# Crystals of space group Pmmm that contain tin, calculated volume per atom and density

Calculations with PET-OMat-S in UPET gave volume per atom and density for 9 crystals of space group Pmmm that contain tin, as tabulated below. Mean atomic mass is taken from the formula and is not an output of the calculations.

```
crystal	volume per atom (Å³)	density (g/cm³)	mean atomic mass (u)
CoNiAuSn	14.75	12.19	108.33
NiCuAgSn	15.36	9.42	87.20
SnPb3TeSe2S	30.03	7.31	132.24
Ca2Sn5Pb	27.76	6.59	110.11
Ge3SnO8	10.51	6.12	38.72
Ge2Sn2TeS3	24.50	5.14	75.81
Cs2SnPbI5Cl	49.17	4.26	126.17
CsSnIBrCl	42.15	3.89	98.77
Rb2Sn2I3Cl3	42.33	3.51	89.54
```

Values of volume per atom range from 10.51 Å³ for Ge3SnO8 to 49.17 Å³ for Cs2SnPbI5Cl. Crystals with a larger volume per atom mostly have a lower density. An exception: NiCuAgSn has a volume per atom of 15.36 Å³ against 10.51 Å³ for Ge3SnO8, so the larger value, but a density of 9.42 g/cm³ against 6.12 g/cm³, which is higher. The higher density of NiCuAgSn comes from heavier atoms, not from tighter packing. Its mean atomic mass is 87.20 u, compared with 38.72 u for Ge3SnO8, while its volume per atom is the larger one. The same deviation appears for SnPb3TeSe2S and Ge2Sn2TeS3. With 30.03 Å³ against 24.50 Å³, the volume per atom of SnPb3TeSe2S is larger. Its density, 7.31 g/cm³, is nevertheless higher than that of Ge2Sn2TeS3, 5.14 g/cm³. Density is mean atomic mass over volume per atom. For SnPb3TeSe2S the volume per atom is larger than for Ge2Sn2TeS3, but the mean atomic mass is higher as well, 132.24 u against 75.81 u. That makes SnPb3TeSe2S the denser of the two.